## Computed maximum gap near the Fermi level, distance to the site's neighbours, change in volume per atom and substitution energy of point defects in crystals that contain bismuth

This page collects 8 point defects in crystals that contain bismuth together with their maximum gap near the Fermi level, distance to the site's neighbours, change in volume per atom and substitution energy, which we calculated with r2SCAN+D3(BJ)-ATM using the unnamed plane-wave code.

```
crystal   crystal structure                      defect  max. gap near the Fermi level (eV)  mean distance to neighbours (Å)  change in volume (%)  substitution energy (eV)
SrBi2O6               P-31m  Ge-doped, cell of 27 atoms                                 1.6                             1.90                 −3.36                      −0.8
GeBiTe3               P-31m   P-doped, cell of 30 atoms                                 0.6                             2.30                 −3.28                       1.2
Bi2TeI                 R-3m   P-doped, cell of 32 atoms                                 0.5                             2.73                 −2.78                       1.0
Bi2Te3                 R-3m  Se-doped, cell of 35 atoms                                 0.7                             3.16                 −0.80                      −0.3
Bi2Se3                 R-3m  Cl-doped, cell of 35 atoms                                 0.6                             3.16                  0.74                      −0.2
BiAs2S4                  P1  Te-doped, cell of 28 atoms                                 0.7                             2.68                  2.04                       0.8
Al4Bi2O9               Pbam  Zn-doped, cell of 30 atoms                                 3.1                             2.04                  2.05                       6.4
BiVO4              I4_1/amd   S-doped, cell of 36 atoms                                 2.6                             2.10                  3.77                       3.1
```

Taken as a group, the 3 crystals that contain oxygen have a mean distance to the site's neighbours of 2.01 Å, the others one of 2.81 Å. As a rule of thumb for this table, a larger maximum gap near the Fermi level goes along with a smaller distance to the site's neighbours, though not in every case. The tendency does not hold for Se-doped Bi2Te3 and P-doped GeBiTe3. Although the maximum gap near the Fermi level of Se-doped Bi2Te3 is larger (0.7 eV against 0.6 eV), its distance to the site's neighbours is larger than that of P-doped GeBiTe3 (3.16 Å against 2.30 Å). The defects are neutral, and their energies refer to atoms exchanged with the pure elements.